Calculated band gap, effective hole mass, formation energy and volume per atom are tabulated for 14 crystals that contain germanium. Calculations were done with r2SCAN in VASP 6.6.1.

| crystal | structure | band gap (eV) | hole mass (mₑ) | formation energy (eV/atom) | volume per atom (Å³) |
|---|---|---|---|---|---|
| Si6Ge5Sn | P3m1 | 0.34 | 0.173 | 0.0610 | 22.365 |
| Si8Ge3Sn | C2 | 0.63 | 0.172 | 0.0566 | 21.775 |
| SiGe | zinc blende | 0.78 | 0.159 | 0.0219 | 21.411 |
| Ge2TeSe | R3m | 0.61 | 0.251 | −0.0911 | 25.687 |
| NaAgGeS3 | P2_1 | 1.86 | 1.265 | −0.6411 | 23.648 |
| In2Ge2O7 | C2/m | 2.68 | 1.366 | −1.8655 | 13.041 |
| ZrGe2SnO6 | Pm | 2.70 | 1.185 | −1.9758 | 13.770 |
| Si2GePbO8 | P3 | 2.44 | 3.028 | −2.0601 | 18.157 |
| SiGe2SnO8 | C2/c | 2.63 | 1.351 | −2.0705 | 9.592 |
| HfSiGe2Sn4O16 | Fmmm | 2.12 | 1.885 | −2.1729 | 10.904 |
| Mg2GeSnO6 | Cc | 2.70 | 4.437 | −2.2198 | 12.700 |
| HfSi2Ge4SnO16 | Cm | 2.90 | 1.463 | −2.2971 | 9.653 |
| ZrHfGe2O8 | P-1 | 3.25 | 1.871 | −2.7620 | 10.916 |
| ZrHfSiGeO8 | P2 | 4.74 | 1.542 | −3.1477 | 10.069 |

- At 4.437 mₑ, the effective hole mass of Mg2GeSnO6 is the largest in the table. The smallest is that of SiGe, at 0.159 mₑ.
- A tendency is seen: as the formation energy rises, the effective hole mass mostly falls.
- Against this trend, the effective hole mass of Si2GePbO8 (3.028 mₑ) is larger than that of HfSi2Ge4SnO16 (1.463 mₑ), even though the formation energy of Si2GePbO8 (−2.0601 eV/atom) is higher than that of HfSi2Ge4SnO16 (−2.2971 eV/atom).